We calculated mean nearest-neighbour distance and minimum direct gap for 10 single layers with PW91, running SIESTA 5.4.2. The values follow.

```
crystal     mean nearest-neighbour distance (Å)  minimum direct gap (eV)
GeSb2Te4                                 3.0384                    0.911
GaBi2SbTe6                               2.9665                    0.628
HfSeS                                    2.6035                    1.609
InBi2SbTe6                               3.0532                    0.871
PtS2                                     2.4158                    1.887
W2MoSe2S4                                2.4569                    1.633
AlBi2SbTe6                               2.9603                    0.918
SnSeS                                    2.6831                    1.342
WMoTe4                                   2.7844                    1.006
ScBi2SbTe6                               3.0027                    1.282
```

As a rule, though not in every case, the crystals with a larger mean nearest-neighbour distance have a smaller minimum direct gap. An exception is GeSb2Te4. Its mean nearest-neighbour distance, 3.0384 Å, is larger than that of GaBi2SbTe6, 2.9665 Å, but its minimum direct gap, 0.911 eV, is larger than the 0.628 eV of GaBi2SbTe6.